Table of crystals that contain platinum with elastic constant C12, shear modulus and Poisson's ratio

What follows is a table of 13 crystals that contain platinum. The elastic constant C12, shear modulus and Poisson's ratio in it were calculated at the PET-OMAD-S level with UPET.

| crystal | structure | C12 (GPa) | shear modulus (GPa) | Poisson's ratio |
|---|---|---|---|---|
| PtSn | NiAs type | 117.6 | 46.28 | 0.3448 |
| LiPt2S3 | R-3m | 39.3 | 12.55 | 0.3682 |
| YPt3 | Cu3Au type | 138.2 | 77.80 | 0.3090 |
| ZnPtGe2 | P-3m1 | 80.9 | 12.89 | 0.4282 |
| PtSe | rock salt | 76.9 | 29.10 | 0.4049 |
| ScPtSb | half-Heusler | 82.2 | 53.20 | 0.2921 |
| PtRu2 | CdI2 type | 206.3 | 155.55 | 0.2764 |
| In2Pt8Sb | P4/mmm | 164.1 | 57.11 | 0.3662 |
| Pt6RhIr | P-6m2 | 233.0 | 65.49 | 0.3929 |
| HgPtTeSe | P4/mmm | 115.1 | 25.32 | 0.3856 |
| PtBi | NiAs type | 95.0 | 31.18 | 0.3708 |
| Ta2Al5Pt | P4/mmm | 154.9 | 70.56 | 0.2904 |
| BaPt2 | cubic Laves | 89.4 | 44.16 | 0.3280 |

The highest shear modulus in the table belongs to PtRu2 (155.55 GPa). The lowest belongs to LiPt2S3 (12.55 GPa). There is a general tendency for the elastic constant C12 to be higher when the shear modulus is higher, but it is a tendency, not a strict rule. For ScPtSb and HgPtTeSe, the shear modulus is 53.20 GPa and 25.32 GPa, and the elastic constant C12 is 82.2 GPa and 115.1 GPa. Here the crystal with the higher shear modulus has the lower elastic constant C12, against the tendency.